Calculated maximum zone-centre phonon frequency without LO shift, minimum optical phonon frequency and phonon-limited hole mobility at 300 K of crystals that contain aluminium

Calculations with r2SCAN in VASP yield the maximum zone-centre phonon frequency without LO shift, minimum optical phonon frequency and phonon-limited hole mobility at 300 K of 10 crystals that contain aluminium, which the table collects. Mobilities combine HSE06 bands (VASP) with GGA electron–phonon couplings (Quantum ESPRESSO).

```
crystal	structure	max. phonon at Γ, no LO shift (cm⁻¹)	min. optical phonon at Γ (cm⁻¹)	hole mobility at 300 K (cm²/(V s))
Al3InN4	P3m1	836	99.18	25
GaAl3N4	P3m1	835	138.70	25
Al2CO	P-4m2	817	310.09	62
Al2PN	Pmc2_1	673	149.81	115
Al2InP3	I-4m2	440	90.96	174
Al4AsP3	Amm2	432	93.25	165
Al2GaAs2P	I-4m2	423	93.86	254
AlInAsP	R3m	419	65.07	185
AlAs	P4_2/mnm	379	22.74	169
Al2InSb3	I-4m2	329	51.28	544
```

As a tendency, the maximum zone-centre phonon frequency without LO shift is lower in those crystals whose phonon-limited hole mobility at 300 K is higher. Al2GaAs2P and AlAs go against this tendency: Al2GaAs2P has the higher phonon-limited hole mobility at 300 K of the two (254 cm²/(V s) against 169 cm²/(V s)), yet its maximum zone-centre phonon frequency without LO shift, 423 cm⁻¹, is higher than that of AlAs, 379 cm⁻¹.